Calculated maximum shift of a host atom, outward shift of the neighbours and defect formation energy for a set of point defects in crystals that contain tin

Here we give the maximum shift of a host atom, outward shift of the neighbours and defect formation energy for 9 point defects in crystals that contain tin. These are calculated values, obtained with PET-OMat-S+D3(BJ) in UPET 0.3.1.

```json
[
  {"crystal": "ZrSnSeS3", "crystal structure": "P3m1", "defect": "S-on-Se antisite, cell of 24 atoms", "max. shift of a host atom (Å)": 0.028, "mean outward shift of neighbours (Å)": -0.027, "defect formation energy (eV)": -0.492},
  {"crystal": "SrCa3Hg2Sn2", "crystal structure": "P-4m2", "defect": "Sr-on-Ca antisite (site 2 of 3), cell of 32 atoms", "max. shift of a host atom (Å)": 0.060, "mean outward shift of neighbours (Å)": 0.037, "defect formation energy (eV)": 0.020},
  {"crystal": "TiSnSeS3", "crystal structure": "P3m1", "defect": "S-on-Sn antisite, cell of 24 atoms", "max. shift of a host atom (Å)": 0.109, "mean outward shift of neighbours (Å)": -0.103, "defect formation energy (eV)": 2.598},
  {"crystal": "SiSnC2", "crystal structure": "P6_3mc", "defect": "Sn vacancy, cell of 31 atoms", "max. shift of a host atom (Å)": 0.159, "mean outward shift of neighbours (Å)": 0.046, "defect formation energy (eV)": 5.452},
  {"crystal": "SnSe2", "crystal structure": "CdI2 type", "defect": "Se vacancy, −1% biaxial strain in the (0001) plane, cell of 26 atoms", "max. shift of a host atom (Å)": 0.227, "mean outward shift of neighbours (Å)": 0.223, "defect formation energy (eV)": 1.529},
  {"crystal": "Si2GeSn3N8", "crystal structure": "Pm", "defect": "Sn vacancy (site 2 of 3), cell of 27 atoms", "max. shift of a host atom (Å)": 0.285, "mean outward shift of neighbours (Å)": 0.027, "defect formation energy (eV)": 7.965},
  {"crystal": "PtSnTe2S2", "crystal structure": "Cm", "defect": "Sn-on-Te antisite (site 1 of 3), cell of 24 atoms", "max. shift of a host atom (Å)": 0.299, "mean outward shift of neighbours (Å)": 0.021, "defect formation energy (eV)": 0.157},
  {"crystal": "Mg2SiSnN4", "crystal structure": "I-4", "defect": "Sn-on-Mg antisite (site 1 of 2), cell of 32 atoms", "max. shift of a host atom (Å)": 0.365, "mean outward shift of neighbours (Å)": 0.166, "defect formation energy (eV)": 4.276},
  {"crystal": "Ge3Sn3N8", "crystal structure": "Pm", "defect": "Sn vacancy (site 1 of 3), cell of 27 atoms", "max. shift of a host atom (Å)": 0.373, "mean outward shift of neighbours (Å)": 0.000, "defect formation energy (eV)": 8.042}
]
```

Where the maximum shift of a host atom is larger, the defect formation energy is usually higher too. Compare the Sn-on-Te antisite in PtSnTe2S2 and the Sn vacancy in SiSnC2. The maximum shift of a host atom of the Sn-on-Te antisite in PtSnTe2S2 (0.299 Å) is larger than that of the Sn vacancy in SiSnC2 (0.159 Å), but the defect formation energy of the Sn-on-Te antisite in PtSnTe2S2 (0.157 eV) is lower than that of the Sn vacancy in SiSnC2 (5.452 eV). The highest defect formation energy in the table, 8.042 eV, is found for the Sn vacancy in Ge3Sn3N8. At the other end, the S-on-Se antisite in ZrSnSeS3 has the lowest defect formation energy, -0.492 eV.

Each defect is neutral, and its energy is for atoms exchanged with the pure elements.